The workflow computed formation energy, volume per atom and density for 14 crystals that contain oxygen. It used SevenNet-l3i5 as the method and SevenNet as the program. The results are collected in the following table. Mean atomic masses are taken from the chemical formulas. They are not outputs of the calculations.

```
crystal,formation energy (eV/atom),mean atomic mass (u),volume per atom (Å³),density (g/cm³)
Na6GeO (P-6m2),-0.2753,28.3,22.18,2.121
MgSb2O6 (P4_2/mnm),-1.7577,40.4,11.65,5.763
Zn2SiO4 (spinel),-1.9026,31.8,10.08,5.242
SnSiO4 (Pmma),-1.9498,35.1,22.61,2.580
TaGaO4 (P2/c),-2.4116,52.4,10.99,7.923
Sr5CdO6 (Pmmm),-2.4430,53.9,16.95,5.279
Si3GeO8 (P3m1),-2.4565,23.7,18.19,2.167
HfGeO4 (P-42_1m),-2.4975,52.5,11.22,7.776
ScGaO3 (P6_3cm),-2.6967,32.5,11.23,4.812
Al3GaO6 (Cm),-2.7188,24.7,10.02,4.086
ScPO4 (I4_1/amd),-2.8960,23.3,10.80,3.586
HfTi3O8 (I-42m),-3.0732,37.5,10.40,5.987
LaScAl2O6 (P-3m1),-3.1083,33.4,12.03,4.610
HfTiO4 (P-42_1m),-3.2603,48.4,11.69,6.875
```

Crystals with a higher mean atomic mass mostly have a higher density as well. Na6GeO and ScPO4 are an example of an exception. Although the mean atomic mass of Na6GeO is higher, at 28.3 u against 23.3 u, its density is lower, at 2.121 g/cm³ against 3.586 g/cm³.

Na6GeO has the heavier atoms of the two, yet it is less dense than ScPO4. The reason is that its atoms take up more room. Its volume per atom is 22.18 Å³, against 10.80 Å³ for ScPO4. Another exception is SnSiO4 compared with Zn2SiO4. SnSiO4 has the higher mean atomic mass, at 35.1 u against 31.8 u. Its density is nonetheless lower, at 2.580 g/cm³ against 5.242 g/cm³. Density is mean atomic mass over volume per atom. SnSiO4 has the heavier atoms, so its lower density comes from its volume. Each atom of SnSiO4 occupies 22.61 Å³ on average, and each atom of Zn2SiO4 occupies 10.08 Å³. The density is highest for TaGaO4 (7.923 g/cm³) and lowest for Na6GeO (2.121 g/cm³). The mean density is 6.879 g/cm³ for the 3 crystals that contain hafnium and 4.379 g/cm³ for all others.